**Table of crystals that contain tin with minimum direct gaps**

Below are 11 crystals that contain tin. The columns give their minimum direct gaps. These values come from PBEsol calculations in Quantum ESPRESSO. The mean atomic mass is not a calculated result. It follows from the formula.

```
crystal     structure  mean atomic mass (u)  minimum direct gap (eV)
BaGe2SnO7        Imma                  46.7                    0.920
Zr2GeSnO8        Pmm2                  41.8                    0.969
K2SnPbCl6      P4/mmm                  61.7                    1.019
WSnO4            Pnna                  61.1                    1.020
Zr2HfSnS8         I-4                  61.3                    1.058
K2Sn2O3         I2_13                  51.9                    1.121
Tl2Ag2SnS4       Ibam                  96.8                    1.273
Cs2ZnSnI6        P4/m                 121.1                    1.291
GeSnO4          I-4m2                  42.6                    1.879
Hf2TiSnO8       I-42m                  54.3                    2.097
Zr2HfSnO8         I-4                  50.6                    3.851
```

Knowing the mean atomic mass does not help to predict the minimum direct gap for these crystals. Of all crystals here, Zr2HfSnO8 has the largest minimum direct gap. Its value is 3.851 eV. The smallest minimum direct gap is that of BaGe2SnO7, at 0.920 eV.